The following data cover 9 films with (001) faces. For each, the table gives the mean nearest-neighbour distance and surface energy, calculated with EAM in LAMMPS.

| crystal | crystal structure | film | mean nearest-neighbour distance (Å) | surface energy (J/m²) |
|---|---|---|---|---|
| Co(001) | fcc | 12.3 Å | 2.477 | 2.47 |
| AlCu(001) | Pmmn | 10.3 Å | 2.510 | 1.19 |
| NiPd(001) | C2/m | 8.6 Å | 2.547 | 1.81 |
| NiAu(001) | C2/m | 8.6 Å | 2.582 | 1.32 |
| Pt2Mo(001) | Immm | 4.1 Å | 2.601 | 2.44 |
| TiMo(001) | P2_1/m | 5.1 Å | 2.655 | 1.68 |
| W5Mo2(001) | C2/m | 15.8 Å | 2.702 | 2.71 |
| Ag2Au3(001) | Immm | 14.3 Å | 2.807 | 0.90 |
| Zr(001) | fcc | 4.5 Å | 3.214 | 1.38 |

Of the crystals listed, W5Mo2(001) has the highest surface energy, at 2.71 J/m², and Ag2Au3(001) has the lowest surface energy, at 0.90 J/m². The surface energy does not follow the mean nearest-neighbour distance in any clear way across the crystals listed. Averaged over the 3 crystals that contain molybdenum, the surface energy is 2.28 J/m², compared with 1.51 J/m² for the rest. Although the mean nearest-neighbour distance of NiAu(001) (2.582 Å) is close to that of Pt2Mo(001) (2.601 Å), their surface energies are well apart, at 1.32 J/m² and 2.44 J/m².